Computed density of states near the Fermi level, elastic constant C33 and elastic constant C11: crystals that contain tantalum

In the table, 10 crystals that contain tantalum are given with their density of states near the Fermi level, elastic constant C33 and elastic constant C11, which were obtained from r2SCAN calculations in the unnamed code.

| crystal | structure | DOS within 0.2 eV of the Fermi level (states/eV per atom) | C33 (GPa) | C11 (GPa) |
|---|---|---|---|---|
| TaWMoP3 | P3m1 | 0.441 | 485.96 | 342.68 |
| Ta2NbSiC4 | P3m1 | 0.283 | 346.99 | 353.13 |
| TaWMoN3 | P3m1 | 0.447 | 720.61 | 654.46 |
| TaNb2VC4 | I-4m2 | 0.431 | 670.82 | 677.22 |
| HfTaGe | I4/mmm | 0.405 | 334.81 | 218.42 |
| Ta2SiC | P4/mmm | 0.427 | 487.13 | 389.36 |
| Ta2WCN2 | P3m1 | 0.077 | 882.42 | 680.18 |
| TaCuW2 | P4mm | 0.395 | 354.08 | 387.65 |
| TiTaNb2C4 | I-4m2 | 0.316 | 679.15 | 676.26 |
| TaWMoAs3 | P3m1 | 0.510 | 399.34 | 280.14 |

The highest elastic constant C11 in the table is found for Ta2WCN2 (680.18 GPa), the lowest for HfTaGe (218.42 GPa). When the crystals are compared by elastic constant C33, those with the higher values are mostly found to have a higher elastic constant C11 too. TaWMoP3 and TaCuW2 go against this. Although the elastic constant C33 of TaWMoP3 (485.96 GPa) is higher than that of TaCuW2 (354.08 GPa), a lower elastic constant C11 is obtained for TaWMoP3: 342.68 GPa against 387.65 GPa. The elastic constant C11 decreases at every step down the group in the series TaWMoN3 654.46 GPa, TaWMoP3 342.68 GPa, TaWMoAs3 280.14 GPa. The mean elastic constant C11 is 555.23 GPa for the 5 crystals that contain carbon and 376.67 GPa for all others.

Calculations like these leave open whether all listed crystals can be made, since some of them exist only on paper.